Calculations with SevenNet-l3i5, run in SevenNet 0.13.0, gave the Poisson's ratio and elastic constant C13 of 11 crystals that contain aluminium, which are listed in the table.

```
crystal             Poisson's ratio  C13 (GPa)
GaAlN2 (P4/mmm)                0.29        206
AlAgPtIr (P4mm)                0.38        143
Gd2TiAlO6 (P4/mmm)             0.31        118
AlCoAg (R3m)                   0.37        102
Zr3Hf3AlPb (R-3)               0.39         91
TiAl5CoMo (P4/mmm)             0.42         91
Al5Ni (P4/mmm)                 0.38         81
AlInO3 (R3)                    0.28         65
GaAlAs2 (P4/mmm)               0.35         49
GaAlP2 (P4/mmm)                0.30         44
GaAlSb2 (P4/mmm)               0.35         35
```

In this set, the elastic constant C13 was highest for GaAlN2, with 206 GPa, and lowest for GaAlSb2, with 35 GPa. In this table, the Poisson's ratio and the elastic constant C13 showed no clear relation.